We calculated the maximum zone-centre phonon frequency without LO shift, minimum optical phonon frequency, elastic constant C12 and Poisson's ratio of 10 crystals that contain chlorine with PBEsol, using VASP, and collected the results in the table.

```
crystal             max. phonon at Γ, no LO shift (cm⁻¹)  min. optical phonon at Γ (cm⁻¹)  C12 (GPa)  Poisson's ratio
KTlCl2 (P-3m1)                                    155.91                               40      16.20           0.3248
CsSr2AsCl2 (P-6m2)                                184.31                               34      21.65           0.2847
Ca2SbCl (P3m1)                                    238.21                               75      20.48           0.3564
Ca2AsCl (P3m1)                                    250.38                               89      21.43           0.3678
KICl2 (R-3m)                                      261.44                               19      13.63           0.3572
Cs2SnCl6 (Fm-3m)                                  292.38                               46       7.98           0.2659
Tl2PtCl6 (Fm-3m)                                  346.80                               26      15.28           0.2968
Li2Ag2BrCl3 (R3m)                                 347.82                               35      28.98           0.3743
Li3Cl2F (I4/mmm)                                  525.95                             -224      12.37           0.2086
Ni2NCl (P-4m2)                                    729.33                              146      22.73           0.3856
```

Crystals with a higher elastic constant C12 mostly have a higher Poisson's ratio as well. Not every pair follows this. For CsSr2AsCl2 and KICl2 the elastic constant C12 is 21.65 GPa and 13.63 GPa, and the Poisson's ratio is 0.2847 and 0.3572, so CsSr2AsCl2 has the higher elastic constant C12 but the lower Poisson's ratio.

Start with the extremes: the Poisson's ratio is highest for Ni2NCl, at 0.3856, and lowest for Li3Cl2F, at 0.2086. CsSr2AsCl2 and Ca2AsCl have nearly the same elastic constant C12 (21.65 GPa and 21.43 GPa), but their Poisson's ratio differs clearly: 0.2847 against 0.3678.

The table lists imaginary frequencies as negative numbers. If one appears, the structure is not stable in this form.